Table of density of states near the Fermi level and work function for a set of films that contain zirconium

For 13 films that contain zirconium, the density of states near the Fermi level and work function have been calculated with LDA, using VASP 6.6.1. The results are collected in the table below. Prior to these calculations, the crystal structures had been relaxed with PBE.

```
crystal	crystal structure	film	DOS within 0.2 eV of the Fermi level (states/eV per atom)	work function (eV)
ZrTaC2(110)	P4/mmm	4.6 Å	0.3	3.441
Zr2TaN3(10-10)	–	8 Å, Ta at the surface	0.4	4.059
ZrHfH4(010)	C2/m	7.0 Å	0.4	3.296
ZrSi2(001)	Cmcm	7.4 Å	0.4	4.523
ZrHfSi4(100)	Pmma	7.3 Å	0.4	4.524
ZrSi(010)	Pnma	7.6 Å	0.5	3.809
ZrTi2N3(001)	Immm	4.6 Å	0.6	3.901
ZrOs(110)	CsCl type	13.9 Å	0.6	4.535
ZrTiSi2(010)	Pmc2_1	15.5 Å	0.7	3.983
ZrTiGe2(11-20)	R-3m	7.6 Å	0.8	4.605
Cs2ZrAsP(010)	Immm	10.7 Å	0.9	3.110
Zr3Si2(100)	P4/mbm	10.7 Å	1.0	3.785
Zr2Ag(001)	I4/mmm	12.1 Å	1.5	4.006
```

The values of work function and density of states near the Fermi level do not appear to be related in any systematic way here.